Calculations with PBE+D3(BJ) in CP2K yield the effective electron mass, Young's modulus and minimum optical phonon frequency of the 14 crystals of three elements in the table.

| crystal | structure | electron mass (mₑ) | Young's modulus (GPa) | min. optical phonon at Γ (cm⁻¹) |
|---|---|---|---|---|
| GaCuCl4 | P2/m | 0.7 | 24 | -28 |
| Al2AsP | R3m | 0.3 | 114 | 89 |
| Al3As2P | P3m1 | 0.3 | 110 | 67 |
| Al4AsP3 | Amm2 | 0.3 | 118 | 84 |
| CsRbI2 | P4/mmm | 0.3 | 20 | 36 |
| SnPbI4 | P2/m | 0.3 | 19 | 34 |
| Cs3I2Br | C2/m | 0.3 | 19 | 36 |
| B2PN | P-4m2 | 0.3 | 500 | 416 |
| LiAlS2 | R3m | 0.3 | 54 | 84 |
| LiAlSe2 | R3m | 0.2 | 45 | 56 |
| Zn4TeS3 | Cm | 0.2 | 66 | 26 |
| LiAlTe2 | R3m | 0.1 | 40 | 43 |
| LiAgS | half-Heusler | 0.1 | 52 | 165 |
| Al4Sb3As | Amm2 | 0.1 | 82 | 50 |

On the whole, the Young's modulus rises with the minimum optical phonon frequency, though not in every case. A counterexample is LiAlTe2, whose minimum optical phonon frequency of 43 cm⁻¹ is higher than the 26 cm⁻¹ of Zn4TeS3, while its Young's modulus, 40 GPa, is lower than the 66 GPa found for Zn4TeS3. The Young's modulus decreases at each step of the series LiAlS2 54 GPa, LiAlSe2 45 GPa, LiAlTe2 40 GPa, where a single element moves down its group. In the table below, negative frequencies denote imaginary modes, which show that the structure is not stable in this form.